Using SevenNet with SevenNet-0, we computed the mean nearest-neighbour distance and maximum zone-centre phonon frequency without LO shift of 15 elemental crystals. The results are listed in the table.

| crystal | mean nearest-neighbour distance (Å) | max. phonon at Γ, no LO shift (cm⁻¹) |
|---|---|---|
| Sn (hcp) | 3.4072 | 48.69 |
| Si (I4/mmm) | 2.3498 | 453.16 |
| Sn (P6_3/mmc) | 2.8761 | 155.72 |
| Sb (R-3m) | 2.9377 | 135.82 |
| Cu (hcp) | 2.5544 | 237.03 |
| Pt (hcp) | 2.8074 | 120.96 |
| Fe (hcp) | 2.4112 | 217.47 |
| Ru (hcp) | 2.6664 | 160.71 |
| C (I4/mmm) | 1.5234 | 1362.10 |
| Hf (hcp) | 3.1568 | 87.77 |
| Sn (diamond) | 2.8764 | 154.81 |
| Pd (hcp) | 2.7956 | 167.44 |
| Si (P6_3/mmc) | 2.3673 | 412.63 |
| Sc (hcp) | 3.2662 | 172.72 |
| Ge (I4/mmm) | 2.4939 | 228.19 |

C came out with the highest maximum zone-centre phonon frequency without LO shift, 1362.10 cm⁻¹, and Sn (hcp) with the lowest maximum zone-centre phonon frequency without LO shift, 48.69 cm⁻¹. I found that a higher maximum zone-centre phonon frequency without LO shift usually went together with a smaller mean nearest-neighbour distance. An exception to this was Sc: its maximum zone-centre phonon frequency without LO shift (172.72 cm⁻¹) was higher than that of Pt (120.96 cm⁻¹), but its mean nearest-neighbour distance (3.2662 Å) was larger than that of Pt (2.8074 Å).